### Films with (100) faces that contain bromine: ionisation energy, electron affinity, minimum direct gap and surface energy

Here are 17 films with (100) faces that contain bromine, each with its ionisation energy, electron affinity, minimum direct gap and surface energy as calculated by PBEsol. The calculations were run in GPAW 26.7.0.

```
crystal             crystal structure    film  ionisation energy (eV)  electron affinity (eV)  minimum direct gap (eV)  surface energy (J/m²)
BaBiBrO2(100)                    I4mm   6.1 Å                    4.73                     3.2                     1.72                    0.7
SrBrF(100)                     P4/nmm   6.3 Å                    5.51                     1.6                     3.87                    0.5
SrHBr(100)                     P4/nmm   8.4 Å                    5.24                     1.5                     3.70                    0.5
LiAlBr4(100)                     Cmmm  12.6 Å                    6.18                     5.6                     0.55                    0.5
LiSbBr2F2(100)                 Pmn2_1   5.9 Å                    5.68                     3.5                     2.19                    0.4
K5Br2Cl3(100)                    Immm   4.5 Å                    5.95                     1.5                     4.43                    0.2
Na5Br2Cl3(100)                   C2/m   9.1 Å                    6.42                     2.0                     4.41                    0.2
PbBrF(100)                     P4/nmm   4.1 Å                    6.84                     3.4                     3.48                    0.2
LiAg2Br3(100)                    Cmmm   8.4 Å                    5.04                     4.2                     1.74                    0.2
Ag5Br2Cl3(100)                   Immm   3.9 Å                    6.26                     4.0                     2.33                    0.2
Cs3Rb3IBr2Cl3(100)               Cmm2   8.7 Å                    5.06                     1.4                     3.69                    0.1
PbBr2(100)                     rutile  10.6 Å                    6.50                     4.1                     2.63                    0.1
CsAuBr3(100)                   I4/mmm  11.5 Å                    6.15                     5.4                     0.78                    0.1
In2PBr(100)                    Pmn2_1   4.1 Å                    5.24                     4.4                     0.81                    0.1
Cs5Br4Cl(100)                    I4/m  22.6 Å                    5.46                     1.4                     4.08                    0.1
Cs3I2Br(100)                     Cmmm   9.4 Å                    4.77                     1.5                     3.28                    0.1
Cd3Br4F2(100)                  I4/mmm   7.9 Å                    7.13                     4.8                     2.32                    0.1
```

On the whole, the minimum direct gap and the electron affinity move in opposite directions: where the minimum direct gap is larger, the electron affinity is usually smaller. The tendency does not hold everywhere. Compared with Cs3Rb3IBr2Cl3(100), Na5Br2Cl3(100) has a larger minimum direct gap (4.41 eV against 3.69 eV) but a larger electron affinity (2.0 eV against 1.4 eV). PbBr2(100) and BaBiBrO2(100) also go against the trend. Although PbBr2(100) has the larger minimum direct gap of the two (2.63 eV versus 1.72 eV), the electron affinity of PbBr2(100) is larger: 4.1 eV, compared with 3.2 eV for BaBiBrO2(100). The minimum direct gap ranges from 0.55 eV for LiAlBr4(100) up to 4.43 eV for K5Br2Cl3(100).